Listed are 12 crystals of space group R-3m that contain fluorine together with their formation energy and volume per atom. The numbers come from calculations with PBE+U, run in VASP. The mean atomic mass in the table is taken from the formula, not from the calculations.

```
crystal      mean atomic mass (u)  formation energy (eV/atom)  volume per atom (Å³)
VTl5F8                      87.49                       −2.35                 23.23
Cs4Mn3CdF12                 51.84                       −2.94                 18.92
Cs4Mg3MnF12                 44.37                       −3.39                 16.93
Cs2Mn3SnF12                 43.18                       −2.99                 19.03
Rb4CdNi3F12                 42.92                       −2.66                 16.29
Cs2V3AgF12                  41.92                       −3.03                 17.74
Rb4SrMn3F12                 41.11                       −3.16                 18.92
Rb4CoNi3F12                 40.24                       −2.65                 15.22
Cs2Mn3CoF12                 39.86                       −2.86                 17.02
NiCu5F8                     37.74                       −1.51                 13.01
Rb2TiNi3F12                 34.60                       −2.92                 15.91
Li3CrAg2F8                  31.47                       −2.56                 13.34
```

At 23.23 Å³, VTl5F8 tops the table in volume per atom, while NiCu5F8 sits at the bottom with 13.01 Å³. Looking down the table, you will see that a higher mean atomic mass mostly comes with a larger volume per atom, although not in every case. A case that breaks the pattern is Rb4SrMn3F12. Its volume per atom of 18.92 Å³ is larger than the 16.93 Å³ of Cs4Mg3MnF12, and yet its mean atomic mass, at 41.11 u, is lower than the 44.37 u of Cs4Mg3MnF12. Cs2Mn3CoF12 is another exception. Its volume per atom is larger than that of Rb4CdNi3F12 (17.02 Å³ against 16.29 Å³), yet its mean atomic mass, at 39.86 u, is lower than the 42.92 u of Rb4CdNi3F12.